### Calculated Poisson's ratio, effective electron mass and elastic constant C13 of crystals of three elements

The table lists the Poisson's ratio, effective electron mass and elastic constant C13 of 18 crystals of three elements, calculated with rVV10 in the unnamed code.

| crystal | Poisson's ratio | electron mass (mₑ) | C13 (GPa) |
|---|---|---|---|
| PtSn3S8 (P-3m1) | 0.259 | 0.559 | 19.9 |
| ZnPbS2 (P6_3mc) | 0.342 | 0.309 | 25.8 |
| Zn2Al2Se5 (P-3m1) | 0.291 | 0.281 | 16.8 |
| SnPb2I6 (P-3m1) | 0.301 | 0.309 | 12.8 |
| V2Pd3S8 (P-3m1) | 0.312 | 0.939 | 15.1 |
| MoTeSe (P6_3mc) | 0.236 | 0.580 | 14.9 |
| GaInS2 (P6_3mc) | 0.275 | 0.124 | 13.1 |
| Pt3SnS8 (P-3m1) | 0.238 | 0.434 | 27.4 |
| Ge4SeS3 (R3m) | 0.263 | 0.340 | 28.3 |
| ZrSn3S8 (P-3m1) | 0.256 | 0.538 | 14.8 |
| HgGe2Br6 (P-3m1) | 0.326 | 0.496 | 13.2 |
| Ge4Se3S (R3m) | 0.259 | 0.344 | 26.3 |
| W3MoSe8 (P-6m2) | 0.233 | 0.588 | 14.1 |
| GeSn3I8 (R-3m) | 0.319 | 0.304 | 11.3 |
| ScSiSe3 (R-3) | 0.259 | 0.955 | 12.6 |
| ZnSiSe3 (R-3) | 0.326 | 0.061 | 13.7 |
| CdAsSe3 (R-3) | 0.300 | 0.123 | 15.8 |
| ZnPbTe2 (P6_3mc) | 0.336 | 0.205 | 18.2 |

For these crystals, knowing the Poisson's ratio says little about the elastic constant C13.